Calculated values of band gap, density and volume per atom for 12 crystals of space group Cc follow. Method: PBE, program: VASP 6.6.1. Unlike the other columns, mean atomic mass follows directly from the formula.

| crystal | band gap (eV) | mean atomic mass (u) | density (g/cm³) | volume per atom (Å³) |
|---|---|---|---|---|
| ScInTe3 | 1.11 | 109 | 4.8 | 37.260 |
| In3SbP2 | 0.00 | 88 | 5.0 | 29.434 |
| InAuSn3 | 0.00 | 134 | 8.4 | 26.275 |
| NbInBi | 0.00 | 139 | 9.6 | 24.113 |
| MgAgAsS3 | 2.04 | 51 | 3.7 | 22.614 |
| In2PbO4 | 2.42 | 72 | 6.1 | 19.523 |
| Hf3TiN2 | 0.00 | 102 | 11.5 | 14.741 |
| Ge2SnN4 | 0.65 | 46 | 5.9 | 12.847 |
| MgZn2O3 | 1.46 | 34 | 4.6 | 12.309 |
| HfSi2N4 | 1.89 | 42 | 6.3 | 10.861 |
| FeNi3B3 | 0.00 | 38 | 7.3 | 8.534 |
| SiC2N4 | 1.55 | 15 | 3.4 | 7.557 |

A larger volume per atom tends to go with a higher mean atomic mass in this set. The trend breaks for ScInTe3 and NbInBi. Although the volume per atom of ScInTe3 is larger, at 37.260 Å³ against 24.113 Å³, its mean atomic mass of 109 u is lower than the 139 u of NbInBi. The volume per atom is largest for ScInTe3 at 37.260 Å³ and smallest for SiC2N4 at 7.557 Å³. 5 entries contain indium. Their volume per atom averages 27.321 Å³, compared with 12.780 Å³ for the others.

PBE usually gives band gaps that are smaller than measured.